Each of the 15 crystals of space group P3m1 below is given with its formation energy, volume per atom and density. These were calculated with LDA in SIESTA.

| crystal | formation energy (eV/atom) | volume per atom (Å³) | density (g/cm³) |
|---|---|---|---|
| In3SbAsP | -0.141 | 28.873 | 5.484 |
| In3SbP2 | -0.111 | 27.831 | 5.252 |
| Mg3TeSeS | -1.169 | 26.842 | 3.212 |
| Ge2SbPTe5 | -0.048 | 26.764 | 6.452 |
| YMoSe3 | -0.757 | 25.256 | 5.546 |
| Al3SbAsP | -0.365 | 23.743 | 3.597 |
| Ga3SbAsP | -0.229 | 23.444 | 5.157 |
| Mg2Zn4Se5S | -0.817 | 22.901 | 4.454 |
| Al2Ga5InS8 | -0.868 | 21.055 | 3.815 |
| TaSbC2 | 0.701 | 16.823 | 8.063 |
| Mo8TeSe3 | 0.249 | 16.815 | 9.317 |
| Ta3NbBr4N4 | -0.932 | 16.462 | 8.502 |
| B3BiAs2 | 0.346 | 15.691 | 6.901 |
| InAgAuPd3 | -0.307 | 15.626 | 13.087 |
| ZrHfSO | -2.266 | 14.024 | 9.407 |

The volume per atom ranges from 14.024 Å³ for ZrHfSO to 28.873 Å³ for In3SbAsP. The density and the volume per atom tend to run opposite. A higher density usually comes with a smaller volume per atom.

Compare In3SbAsP and Al3SbAsP. The density is higher for In3SbAsP (5.484 g/cm³) than for Al3SbAsP (3.597 g/cm³). The volume per atom is larger for In3SbAsP (28.873 Å³) than for Al3SbAsP (23.743 Å³). The mean atomic mass of In3SbAsP is 95.35 u. That of Al3SbAsP is 51.43 u. This difference makes In3SbAsP denser, even with its larger volume per atom. Density is mean atomic mass over volume per atom. Averaged over the 5 crystals that contain phosphorus, the volume per atom is 26.131 Å³. For the others it is 19.149 Å³. The series Al3SbAsP 23.743 Å³, Ga3SbAsP 23.444 Å³, In3SbAsP 28.873 Å³ changes one element down a group. The volume per atom neither rises nor falls all the way.